### Ionisation energy and minimum direct gap for a set of films with (10-10) faces

For 9 films with (10-10) faces, the ionisation energy and minimum direct gap were calculated with HSE06@PBE, using GPAW, and are collected in the table that follows. The structures on which these results rest had been relaxed with PBEsol beforehand.

| crystal | crystal structure | film | ionisation energy (eV) | minimum direct gap (eV) |
|---|---|---|---|---|
| MgO(10-10) | P6_3/mmc | 15.1 Å | 6.534 | 4.7 |
| ZnSe(10-10) | wurtzite | 3.4 Å | 6.394 | 3.3 |
| Mg4CdO5(10-10) | – | 14 Å, Cd at the surface | 6.637 | 3.0 |
| ZnO(10-10) | wurtzite | 14.0 Å | 7.317 | 2.5 |
| GaInS3(10-10) | R32 | 7.3 Å | 7.096 | 2.5 |
| AlGa3In2N6(10-10) | P31m | 9.9 Å | 6.248 | 2.4 |
| CdSe(10-10) | wurtzite | 18.7 Å | 6.198 | 1.7 |
| Pb6SeS5(10-10) | P-3m1 | 7.3 Å | 5.486 | 1.6 |
| GaIn3N4(10-10) | – | 12 Å, Ga at the surface | 6.114 | 0.9 |

On the whole, crystals with a larger minimum direct gap also have a higher ionisation energy. Consider, as a counterexample, MgO(10-10) and ZnO(10-10). The minimum direct gap is 4.7 eV for MgO(10-10) and 2.5 eV for ZnO(10-10), whereas the ionisation energy is 6.534 eV and 7.317 eV, so the ionisation energy of MgO(10-10) is lower despite its larger minimum direct gap. The tendency also fails for ZnSe(10-10) compared with GaInS3(10-10). The minimum direct gap of ZnSe(10-10) is larger, 3.3 eV as opposed to 2.5 eV, yet ZnSe(10-10) has the lower ionisation energy, 6.394 eV as against 7.096 eV. If we separate the 3 crystals that contain oxygen from the rest, we find a mean minimum direct gap of 3.4 eV for them and of 2.1 eV for the others. The minimum direct gap ranges from 0.9 eV for GaIn3N4(10-10) to 4.7 eV for MgO(10-10).